## Calculated electron affinity and minimum direct gap of films with (010) faces

Values of electron affinity and minimum direct gap are given for 7 films with (010) faces. All were obtained from r2SCAN+D3(BJ) calculations performed with VASP. Before these calculations, the structures had been relaxed with r2SCAN.

```
crystal          crystal structure             film  electron affinity (eV)  minimum direct gap (eV)
Al3SbPN(010)                    Cm            3.6 Å                   3.631                      2.4
BiSeI(010)                    Pnma            4.2 Å                   3.968                      2.4
SiGe3(010)                    Imm2  6.5 Å, H-capped                   3.507                      1.2
AlIn2P3(010)                    Cc            3.5 Å                   3.180                      2.6
NaHO(010)                   P2_1/m           11.8 Å                   1.109                      3.3
CaCl2(010)                    Pnnm           13.0 Å                   2.220                      6.0
GaIn2SbAs2(010)               Imm2           19.3 Å                   4.102                      0.6
```

A larger electron affinity tends to accompany a smaller minimum direct gap, though not in every case. Although BiSeI(010) has a larger electron affinity than SiGe3(010) (3.968 eV and 3.507 eV), its minimum direct gap of 2.4 eV is larger than the 1.2 eV of SiGe3(010).